### Computed density of states near the Fermi level and defect formation energy for a set of point defects in crystals that contain sulfur

Calculated values of the density of states near the Fermi level and defect formation energy are presented for 8 point defects in crystals that contain sulfur. The calculations were carried out with Quantum ESPRESSO at the rev-vdW-DF2 level.

| crystal | crystal structure | defect | DOS within 0.4 eV of the Fermi level (states/eV per atom) | defect formation energy (eV) |
|---|---|---|---|---|
| NbMoSe2S2 | P-6m2 | Se-on-Mo antisite, cell of 24 atoms | 0.570 | 4.9 |
| TiMoS4 | P-6m2 | S vacancy (next to 3 Mo), cell of 23 atoms | 0.332 | 3.5 |
| MoTeS | P3m1 | Mo vacancy (site 2 of 4), cell of 35 atoms | 0.286 | 3.7 |
| TiMoSeS3 | P3m1 | Se-on-S antisite (site 1 of 6), cell of 36 atoms | 0.277 | 0.5 |
| TiMoSe2S2 | P3m1 | S vacancy (next to 3 Ti), cell of 23 atoms | 0.276 | 2.1 |
| Pt2TeSeS2 | P3m1 | S-on-Pt antisite (next to 3 S and 3 Se), cell of 24 atoms | 0.275 | 1.8 |
| TaMoS4 | P-6m2 | S vacancy (next to 3 Ta), cell of 23 atoms | 0.246 | 3.0 |
| Pt3Se4S2 | C2/m | Pt-on-S antisite, cell of 27 atoms | 0.238 | 0.9 |

The Se-on-Mo antisite in NbMoSe2S2 shows the highest defect formation energy of the set (4.9 eV). At the other end lies the Se-on-S antisite in TiMoSeS3, with 0.5 eV. A higher density of states near the Fermi level is, for the most part, accompanied by a higher defect formation energy. One exception is the Se-on-S antisite in TiMoSeS3 relative to the S vacancy in TaMoS4. The density of states near the Fermi level is 0.277 states/eV per atom for the Se-on-S antisite in TiMoSeS3 and 0.246 states/eV per atom for the S vacancy in TaMoS4, but the defect formation energy of the Se-on-S antisite in TiMoSeS3, 0.5 eV, is lower than the 3.0 eV of the S vacancy in TaMoS4. Averaged over the 5 crystals that contain selenium, the defect formation energy is 2.0 eV. For the other crystals the mean is 3.4 eV.

The defects considered are neutral, with formation energies referenced to exchange of atoms with the elemental phases.